# Calculated effective hole mass, band gap and effective electron mass of crystals of four elements

We calculated the effective hole mass, band gap and effective electron mass of 6 crystals of four elements. The method was optB88-vdW. The calculations ran in VASP. Structure relaxation was done separately, with HSE06. The mean atomic mass comes from the formula alone. No calculation was needed for it.

| crystal | hole mass (mₑ) | band gap (eV) | mean atomic mass (u) | electron mass (mₑ) |
|---|---|---|---|---|
| ZnAl4As4Se (R3m) | 0.29 | 1.52 | 55.2 | 0.12 |
| MgAl4As4Se (R3m) | 0.32 | 1.47 | 51.1 | 0.35 |
| Mg2GaAgSe4 (I-42m) | 0.45 | 1.39 | 67.8 | 0.14 |
| Ca2GaAgSe4 (I-42m) | 2.13 | 1.24 | 71.7 | 0.20 |
| CaAl4As4Se (R3m) | 0.31 | 1.11 | 52.7 | 0.13 |
| Al4HgAs4Se (R3m) | 0.25 | 1.00 | 68.7 | 0.09 |

The effective hole mass ranges from 0.25 mₑ for Al4HgAs4Se to 2.13 mₑ for Ca2GaAgSe4. As a rule, a larger effective electron mass goes with a larger effective hole mass in this table. Compare MgAl4As4Se with Mg2GaAgSe4. MgAl4As4Se has an effective electron mass of 0.35 mₑ, Mg2GaAgSe4 one of 0.14 mₑ. Still, MgAl4As4Se has a smaller effective hole mass, with 0.32 mₑ against 0.45 mₑ.